Computed transverse speed of sound, mean nearest-neighbour distance and maximum zone-centre phonon frequency without LO shift of crystals that contain tellurium

The following table holds the transverse speed of sound, mean nearest-neighbour distance and maximum zone-centre phonon frequency without LO shift of 10 crystals that contain tellurium. All values come from calculations with PET-OMat-S in UPET 0.3.1.

\begin{tabular}{lrrr}
\hline
crystal & transverse speed of sound (km/s) & mean nearest-neighbour distance (Å) & max. phonon at Γ, no LO shift (cm⁻¹) \\
\hline
Cd4Te3S (Pm-3m) & 1.86 & 3.00 & 129 \\
SmLuTe2 (R-3m) & 1.64 & 3.05 & 148 \\
CdHg6Te4Se3 (R3m) & 1.39 & 2.79 & 157 \\
Pb4TeSeS2 (P3m1) & 1.05 & 2.89 & 223 \\
Mg2ZnCdTe4 (P3m1) & 1.75 & 2.78 & 270 \\
Ag3PTe4 (I-42m) & 1.41 & 2.64 & 275 \\
FeTeSe (Pmn2\_1) & 3.12 & 2.45 & 275 \\
ZnCuAgSiTe4 (I-4) & 1.88 & 2.62 & 327 \\
Al4CdAs4Te (R3m) & 2.72 & 2.52 & 359 \\
CrMoTe2C2 (P2/m) & 2.85 & 2.18 & 694 \\
\hline
\end{tabular}

Sorting by transverse speed of sound, we find that the mean nearest-neighbour distance mostly falls as the transverse speed of sound rises. A case that does not fit is the comparison of Cd4Te3S (transverse speed of sound 1.86 km/s, mean nearest-neighbour distance 3.00 Å) with Ag3PTe4 (transverse speed of sound 1.41 km/s, mean nearest-neighbour distance 2.64 Å), where the higher transverse speed of sound is accompanied by a larger mean nearest-neighbour distance. A further exception appears for SmLuTe2 and CdHg6Te4Se3. Although SmLuTe2 has the higher transverse speed of sound, with 1.64 km/s against 1.39 km/s for CdHg6Te4Se3, the calculation gives SmLuTe2 a mean nearest-neighbour distance of 3.05 Å, which is larger than the 2.79 Å of CdHg6Te4Se3.